Selected crystals of space group P3m1 and their calculated elastic constant C12 and transverse speed of sound

Listed below are 12 crystals of space group P3m1 together with their elastic constant C12 and transverse speed of sound. These quantities were computed with PBEsol, and the calculations were run in the unnamed plane-wave code.

| crystal | C12 (GPa) | transverse speed of sound (km/s) |
|---|---|---|
| AlIn3N4 | 107.26 | 3.13 |
| Al2GaB3Sb6 | 44.47 | 2.61 |
| HfMoCO | 182.94 | 3.37 |
| AlGaCO | 153.66 | 3.63 |
| ZrHfCN | 154.83 | 3.90 |
| TaWSi2C4 | 125.58 | 3.29 |
| GaNiCu | 121.75 | 2.29 |
| NbVN2 | 207.52 | 2.57 |
| AlIn5N6 | 107.79 | 2.99 |
| Ti3Al2RuN2 | 95.49 | 4.32 |
| YGaInN3 | 155.98 | 3.07 |
| ZrCuN2 | 161.16 | 3.30 |

The values given here reveal no systematic dependence of the elastic constant C12 on the transverse speed of sound. Taken as a group, the 5 crystals that contain aluminium reach a mean elastic constant C12 of 101.73 GPa. The mean for the rest of the table is 158.54 GPa. The values of the elastic constant C12 span the interval between 44.47 GPa, found for Al2GaB3Sb6, and 207.52 GPa, found for NbVN2.